This table reports calculated effective electron mass and minimum direct gap for 8 crystals of three elements. The calculations were made with revPBE in Quantum ESPRESSO. I took the structures from an earlier relaxation with PBE. The mean atomic mass is fixed by the formula of each crystal and is therefore not a calculated result.

| crystal | structure | mean atomic mass (u) | electron mass (mₑ) | minimum direct gap (eV) |
|---|---|---|---|---|
| Mn2CdO4 | Fddd | 41 | 0.94 | 1.03 |
| Ca2I2O | Cmmm | 70 | 0.70 | 2.33 |
| SnSiO4 | C2 | 35 | 0.67 | 3.06 |
| Sr2I2O | Cmmm | 89 | 0.67 | 2.87 |
| Y2ZnO4 | R3m | 44 | 0.41 | 2.45 |
| Cu2PbO2 | I4_1/amd | 73 | 0.37 | 1.04 |
| LuGa3O6 | Cm | 48 | 0.31 | 2.53 |
| AlInO3 | I4/mcm | 38 | 0.21 | 0.85 |

No clear trend links the minimum direct gaps in the table to the effective electron masses. Among these crystals, the minimum direct gap reaches its maximum of 3.06 eV for SnSiO4 and its minimum of 0.85 eV for AlInO3. Mn2CdO4 and Cu2PbO2 have nearly the same minimum direct gap (1.03 eV and 1.04 eV), yet their effective electron masses differ clearly: 0.94 mₑ against 0.37 mₑ.